For each of 6 crystals of space group Fm-3m, the table gives maximum atomic spin moment and elastic constant C12. These are PBEsol results obtained with Quantum ESPRESSO 7.5.

\begin{tabular}{lrr}
\hline
crystal & max. spin moment of an atom (μB) & C12 (GPa) \\
\hline
Rb2MnHgF6 & 2.482 & 5.50 \\
Rb2MnF6 & 2.388 & 12.70 \\
Cs2MnF6 & 2.375 & 12.84 \\
Ba2TiMnO6 & 2.355 & 116.96 \\
Sr2TiMnO6 & 2.311 & 109.04 \\
Ba2NiWO6 & 1.590 & 112.14 \\
\hline
\end{tabular}

Elastic constant C12: maximum 116.96 GPa (Ba2TiMnO6), minimum 5.50 GPa (Rb2MnHgF6). As a tendency, elastic constant C12 is lower in crystals whose maximum atomic spin moment is larger. The tendency does not hold for Ba2TiMnO6 and Sr2TiMnO6. Although the maximum atomic spin moment of Ba2TiMnO6 (2.355 μB) is larger than that of Sr2TiMnO6 (2.311 μB), its elastic constant C12 (116.96 GPa) is higher than that of Sr2TiMnO6 (109.04 GPa). Mean elastic constant C12: 112.71 GPa for the 3 crystals that contain oxygen, 10.35 GPa for the rest.

Whether each crystal can be synthesized is not established by these calculations, and some are known only on paper.